Lattice parameter a and formation energy of crystals of space group R32

What this table holds is the lattice parameter a and formation energy of 9 crystals of space group R32. None of it is measured: every value comes from rev-vdW-DF2 calculations run in VASP.

| crystal | a (Å) | formation energy (eV/atom) |
|---|---|---|
| B3SbN2 | 4.39 | -0.3686 |
| B3AsN2 | 4.42 | -0.5365 |
| B3PN2 | 4.44 | -0.6685 |
| B6PN5 | 4.57 | -0.8881 |
| B6AsN5 | 4.62 | -0.7241 |
| B6SbN5 | 4.74 | -0.3763 |
| Ta2WN3 | 5.05 | -1.0026 |
| Ta2NbN3 | 5.11 | -1.3235 |
| Zn3SeC | 6.11 | 0.1578 |

If you try to line up the lattice parameters a against the formation energies, no clear pattern comes out for these crystals. If you run down the column, Zn3SeC has the highest formation energy at 0.1578 eV/atom, and Ta2NbN3 has the lowest at -1.3235 eV/atom.